Crystals of two elements: densities of states near the Fermi level

For 19 crystals of two elements we computed the densities of states near the Fermi level at the BLYP level in VASP 6.6.1. The results are given in the following table. We took structures that had already been relaxed with r2SCAN. The mean atomic mass is not a calculated result. It follows directly from the formula.

```
crystal  structure  DOS within 0.2 eV of the Fermi level (states/eV per atom)  mean atomic mass (u)
W3Mo          Cmcm                                                      0.479                161.87
Ta3Mo         Cmcm                                                      1.067                159.70
KHg2          Imma                                                      0.519                146.76
AuSn4         Ccce                                                      0.447                134.36
Hf3As4        C2/m                                                      0.203                119.31
Nb3Mo         Cmcm                                                      1.009                 93.67
Ni3Sn4        C2/m                                                      0.426                 92.99
In3Ni2       P-3m1                                                      0.336                 92.37
Ta3Al5        Pmmm                                                      0.500                 84.72
VRu      CsCl type                                                      1.739                 76.01
TiRu     CsCl type                                                      0.295                 74.47
TaB2        P6/mmm                                                      0.333                 67.52
Ti2Pd       I4/mmm                                                      0.669                 67.38
Ti3Sn     P6_3/mmc                                                      1.150                 65.58
V3Mo          Cmcm                                                      1.373                 62.19
ZrN      rock salt                                                      0.339                 52.62
Ti3N2         R-3c                                                      0.455                 34.32
TiAl2         Pmmn                                                      0.717                 33.94
Si3C          C2/m                                                      0.072                 24.07
```

The mean atomic mass and the density of states near the Fermi level appear unrelated in this table, at least in any clear way. The mean density of states near the Fermi level is 0.982 states/eV per atom for the group of 4 crystals that contain molybdenum, against 0.547 states/eV per atom outside that group.